Table of band gap, lattice parameter c and effective electron mass for crystals of space group I-42m that contain oxygen

PBE calculations in VASP 6.6.1 gave the band gap, lattice parameter c and effective electron mass listed here for 8 crystals of space group I-42m that contain oxygen. Calculations of this kind do not show whether all of these crystals can be made, and some exist only on paper.

| crystal | band gap (eV) | c (Å) | electron mass (mₑ) |
|---|---|---|---|
| Hf2InAgO6 | 0.918 | 8.198 | 0.3 |
| NaLaSn2O6 | 1.702 | 8.285 | 0.3 |
| Zr2InAgO6 | 1.030 | 8.262 | 0.3 |
| Ti2InAgO6 | 1.001 | 7.748 | 0.4 |
| CaLi2PbO4 | 1.510 | 7.177 | 0.6 |
| TlAg2AsO4 | 1.578 | 7.604 | 0.6 |
| BaCaZr2O6 | 3.656 | 8.436 | 1.0 |
| K3NbO8 | 2.816 | 8.067 | 2.5 |

A larger band gap tends to go with a larger effective electron mass. One exception is NaLaSn2O6 compared with Ti2InAgO6: a larger band gap (1.702 eV against 1.001 eV), but a smaller effective electron mass (0.3 mₑ against 0.4 mₑ). The 4 crystals that contain silver have a mean effective electron mass of 0.4 mₑ, the others one of 1.1 mₑ.